Results: band gap and formation energy of crystals that contain potassium

For 9 crystals that contain potassium, we calculated the band gap and formation energy with r2SCAN in VASP 6.6.1, and the results are collected below. No calculation is needed for the mean atomic mass, which is fixed by the chemical formula.

| crystal | mean atomic mass (u) | band gap (eV) | formation energy (eV/atom) |
|---|---|---|---|
| CsRb2KZr2F12 (P3m1) | 41.85 | 7.509 | -3.69 |
| KScTi2O6 (Pmm2) | 27.58 | 3.391 | -3.27 |
| K2MgCl4 (I4/mmm) | 34.90 | 5.713 | -2.21 |
| K2Sn2O3 (R-3m) | 51.94 | 1.348 | -1.63 |
| Cs2K3LiTeO2 (P-4m2) | 61.07 | 0.894 | -1.27 |
| K2WBr6 (Fm-3m) | 82.38 | 0.000 | -1.27 |
| KLiZnTe2 (I-4m2) | 73.32 | 2.025 | -1.01 |
| KSn2As2 (R-3m) | 85.27 | 0.000 | -0.36 |
| K2Pb3P (R-3m) | 121.79 | 0.000 | -0.20 |

Broadly speaking, crystals whose band gap is larger mostly have a lower mean atomic mass. This does not hold for CsRb2KZr2F12 and KScTi2O6. The band gap of CsRb2KZr2F12 is larger (7.509 eV against 3.391 eV), but its mean atomic mass of 41.85 u is higher than the 27.58 u of KScTi2O6.